### Computed effective hole mass and band gap of crystals of space group P-6m2

We compute the effective hole mass and band gap of 9 crystals of space group P-6m2 with r2SCAN, using VASP 6.6.1, and collect the results in the table. Unlike the other columns, the mean atomic mass depends only on the formula.

```
crystal    hole mass (mₑ)  mean atomic mass (u)  band gap (eV)
Sr2ICl3              2.22                    68           3.50
Mg5ZnO6              2.88                    24           3.27
Y2GaInO6             1.24                    46           2.84
Sc2AlBiO6            0.88                    42           2.29
In3Br2Cl             0.30                    90           1.45
CsZnP                0.26                    76           1.13
CsZnSb               0.14                   107           0.78
CsZnAs               0.18                    91           0.74
Sc2ZnGeO6            1.07                    32           0.54
```

- Mg5ZnO6 shows the largest effective hole mass in the table (2.88 mₑ), while CsZnSb shows the smallest (0.14 mₑ).
- Crystals with a larger effective hole mass mostly have a lower mean atomic mass.
- Sr2ICl3 and Sc2AlBiO6 run against this tendency: Sr2ICl3 has the larger effective hole mass of the two (2.22 mₑ against 0.88 mₑ), yet its mean atomic mass, 68 u, is higher than that of Sc2AlBiO6, 42 u.
- Splitting the table, we find a mean effective hole mass of 0.19 mₑ for the 3 crystals that contain caesium and of 1.43 mₑ for all others.